Results for crystals that contain molybdenum: densities of states near the Fermi level

Using GPAW with local orbitals at the PBEsol level, we obtain the densities of states near the Fermi level of 6 crystals that contain molybdenum, listed in the table. Unlike the other columns, the mean atomic mass results from the formula alone.

```
crystal    structure  DOS within 0.2 eV of the Fermi level (states/eV per atom)  mean atomic mass (u)
NaMoO3          R-3c                                                        0.2                    33
CoMo2S4         C2/m                                                        0.5                    54
WMoSe6          Amm2                                                        0.6                    94
Sr2CdMoS6       I4/m                                                        0.6                    58
PtMo            Pmma                                                        0.7                   146
TiMoTe4       P4/mmm                                                        1.2                   109
```

- TiMoTe4 gives the highest density of states near the Fermi level, 1.2 states/eV per atom. At the other end, NaMoO3 gives 0.2 states/eV per atom.
- The table shows a tendency for the mean atomic mass to increase with the density of states near the Fermi level.
- A comparison of TiMoTe4 and PtMo runs against this tendency. TiMoTe4 has the higher density of states near the Fermi level of the two (1.2 states/eV per atom against 0.7 states/eV per atom), while its mean atomic mass (109 u) is lower than that of PtMo (146 u).